The elastic constant C12, maximum zone-centre phonon frequency without LO shift and elastic constant C11 reported here for 17 crystals of space group P-3m1 are calculated values. I obtained them with MACE-MPA-0+D3(BJ), as implemented in MACE 0.3.16, and list them in the table.

```
crystal,C12 (GPa),"max. phonon at Γ, no LO shift (cm⁻¹)",C11 (GPa)
Zr2Hf3Se10,13.76,231,111.7
ZrHf4Se10,13.65,231,112.7
Bi4P2Se3,33.19,232,72.7
SrCa2Se3,27.92,254,94.3
Ga2TeSe,21.25,272,71.1
In2SeS,27.66,275,73.7
PtSnS4,57.09,337,154.3
ZrTi2S6,33.38,354,154.4
Mg2In2Te2S3,27.67,388,63.7
LaLuO3,147.31,531,181.2
Ce2SnO6,128.56,532,264.5
Lu2GaInO6,221.44,643,228.0
YSc2N3,87.21,645,382.9
BaSr2Ti3O9,106.25,796,335.0
LaAl2BiO6,149.46,821,151.8
TaAg3Sb2O9,109.34,857,278.5
Cd3H4O5,46.56,3727,99.6
```

At 221.44 GPa, the elastic constant C12 of Lu2GaInO6 is the highest in the table. The lowest elastic constant C12, 13.65 GPa, belongs to ZrHf4Se10. As a rule, though not without exception, a crystal with a higher elastic constant C12 also has a higher maximum zone-centre phonon frequency without LO shift here.

An exception is LaLuO3: its elastic constant C12 of 147.31 GPa is higher than that of Cd3H4O5 (46.56 GPa), but its maximum zone-centre phonon frequency without LO shift is lower, 531 cm⁻¹ compared with 3727 cm⁻¹. The 7 crystals that contain oxygen have a mean elastic constant C12 of 129.85 GPa, compared with 34.28 GPa for the remaining ones.